### Crystals of four elements: formation energy and net spin moment per atom

Below are the formation energy and net spin moment per atom of 7 crystals of four elements. We calculated them with LDA, using VASP 6.6.1. Unlike the other values, the mean atomic mass is simply worked out from the formula.

```
crystal      structure  formation energy (eV/atom)  mean atomic mass (u)  net moment per atom (μB)
Mn2CrGaN          Pmm2                       -0.48                    49                       0.3
HfTi2VO8          Cmmm                       -3.36                    38                       0.1
Mn3Pd3SiGe2      P-62m                       -0.25                    73                       1.0
CaCeCoO4          Aem2                       -2.84                    43                       0.0
NaCuAgF4            Pc                       -1.84                    39                       0.1
FeNiPtIr          P2/m                        0.00                   125                       0.9
Cs2Co3SN2       P6/mmm                        0.33                    63                       0.4
```

Crystals with a higher mean atomic mass tend to have a larger net spin moment per atom as well. The rule is not strict. CaCeCoO4 is an exception. Its mean atomic mass is higher than that of HfTi2VO8 (43 u against 38 u). Yet its net spin moment per atom is smaller: 0.0 μB against 0.1 μB.